**Exercise on point defects in crystals that contain niobium: defect formation energy, outward shift of the neighbours and maximum shift of a host atom**

We start from 15 point defects in crystals that contain niobium. For each of them the table gives the defect formation energy, outward shift of the neighbours and maximum shift of a host atom, calculated at the MACE-MPA-0 level with MACE.

| crystal | crystal structure | defect | defect formation energy (eV) | mean outward shift of neighbours (Å) | max. shift of a host atom (Å) |
|---|---|---|---|---|---|
| NbO2 | – | Nb vacancy, sheet, cell of 35 atoms | 3.832 | 0.360 | 1.167 |
| NbPO5 | P4/nmm | O vacancy (next to 1 Nb), cell of 27 atoms | 4.757 | 0.260 | 0.260 |
| Ba2NbGaO6 | P4/mmm | Nb vacancy, cell of 39 atoms | 13.531 | 0.242 | 0.505 |
| HfTi2NbO8 | Cmm2 | Ti vacancy (site 2 of 2), cell of 23 atoms | 8.825 | 0.168 | 0.295 |
| Nb2O5 | C2/c | O vacancy (next to 3 Nb), cell of 27 atoms | 4.563 | 0.154 | 0.273 |
| ScNbC2 | R-3m | Sc-on-Nb antisite, cell of 28 atoms | 0.770 | 0.050 | 0.055 |
| NbWSe2S2 | – | W vacancy, sheet, cell of 35 atoms | 3.761 | 0.043 | 0.111 |
| TaNbC2 | P4/mmm | Nb vacancy, cell of 31 atoms | 4.043 | 0.028 | 0.047 |
| Ta4NbN5 | P-6m2 | Nb-on-Ta antisite (site 2 of 2), cell of 40 atoms | 0.024 | 0.020 | 0.020 |
| Nb2C | Pnma | C vacancy, cell of 23 atoms | 2.330 | 0.006 | 0.045 |
| NbWMo | P3m1 | W-on-Nb antisite, cell of 27 atoms | 0.043 | −0.016 | 0.018 |
| TiNbPb2O6 | P4/mmm | Ti-on-Pb antisite, cell of 30 atoms | −1.598 | −0.018 | 0.625 |
| Ti2NbAl5 | Pmm2 | Al vacancy (site 5 of 5), −3% biaxial strain in the (100) plane, cell of 31 atoms | 2.053 | −0.021 | 0.079 |
| NbAl6W | C2/m | Al vacancy (next to 8 Al, 2 Nb and 2 W), cell of 23 atoms | 1.784 | −0.024 | 0.073 |
| Nb3Pb | Pm-3n | Nb-on-Pb antisite, cell of 32 atoms | −0.940 | −0.076 | 0.077 |

The outward shift of the neighbours is largest for the Nb vacancy in NbO2, at 0.360 Å, and smallest for the Nb-on-Pb antisite in Nb3Pb, at −0.076 Å. Compare the outward shift of the neighbours with the defect formation energy: where one is larger, the other is usually higher too. The tendency does not hold for the Nb-on-Ta antisite in Ta4NbN5 and the Al vacancy in Ti2NbAl5. The outward shift of the neighbours of the Nb-on-Ta antisite in Ta4NbN5 is larger, 0.020 Å against −0.021 Å, but its defect formation energy, 0.024 eV, is lower than that of the Al vacancy in Ti2NbAl5, 2.053 eV. Among the crystals that contain oxygen, 6 in number, the outward shift of the neighbours averages 0.194 Å. The other crystals average 0.001 Å.